# Minimum direct gaps calculated for crystals of four elements

We calculated the minimum direct gaps of 9 crystals of four elements with HSE06@PBE in GPAW. The table gives the values. The calculations started from crystal structures that had been relaxed with PBEsol. Unlike the other columns, the mean atomic mass did not come from the calculations. It followed directly from the formula.

```
crystal                mean atomic mass (u)  minimum direct gap (eV)
Na2TaNbO6 (P4/m)                         42                     4.21
ZnCd3Te2Se2 (Pm)                        102                     1.17
GeCN2O (P2_1)                            26                     5.76
LiZnAgS2 (I-4m2)                         49                     1.89
AlGaAsP (Pmc2_1)                         51                     2.01
MgZnAl4Se8 (F-43m)                       59                     2.59
MgZnSiO4 (I2_12_12_1)                    26                     5.41
BaSr2Sn3O9 (P4/mmm)                      54                     3.64
AlGa2In3P6 (C2)                          58                     2.01
```

GeCN2O gave the largest minimum direct gap of all the crystals listed (5.76 eV), and ZnCd3Te2Se2 gave the smallest minimum direct gap (1.17 eV). Across the table, the mean atomic mass was generally lower for crystals whose minimum direct gap was larger.

MgZnAl4Se8 did not follow this tendency. Its minimum direct gap was larger than that of LiZnAgS2 (2.59 eV against 1.89 eV), yet its mean atomic mass was higher, at 59 u against 49 u. Averaged over the 4 crystals that contain oxygen, the minimum direct gap was 4.75 eV. For the other crystals, the mean was 1.93 eV.